The following table gives calculated values for 9 crystals of two elements: the mean nearest-neighbour distance and effective hole mass, obtained with rev-vdW-DF2 in VASP.

```
crystal            mean nearest-neighbour distance (Å)  hole mass (mₑ)
GeF2 (P2_12_12_1)                               1.9081             2.4
As2Se3 (C2/m)                                   2.5494             0.3
RuO4 (P-43n)                                    1.7002             3.9
BiBr (C2/m)                                     2.9609             0.4
PbS (rock salt)                                 2.9819             0.1
AlSb (wurtzite)                                 2.6837             0.2
AsS (P2_1/c)                                    2.2755             1.2
MnI2 (C2/m)                                     2.8765             0.7
H2Se (P4_2nm)                                   1.5019             0.9
```

On the whole, the effective hole mass and the mean nearest-neighbour distance move in opposite directions: where the effective hole mass is larger, the mean nearest-neighbour distance is mostly smaller. The trend does not hold for GeF2 and H2Se. Although GeF2 has the larger effective hole mass, 2.4 mₑ compared with 0.9 mₑ, its mean nearest-neighbour distance of 1.9081 Å is larger than that of H2Se, 1.5019 Å. Of the crystals in the table, PbS has the largest mean nearest-neighbour distance (2.9819 Å) and H2Se has the smallest mean nearest-neighbour distance (1.5019 Å).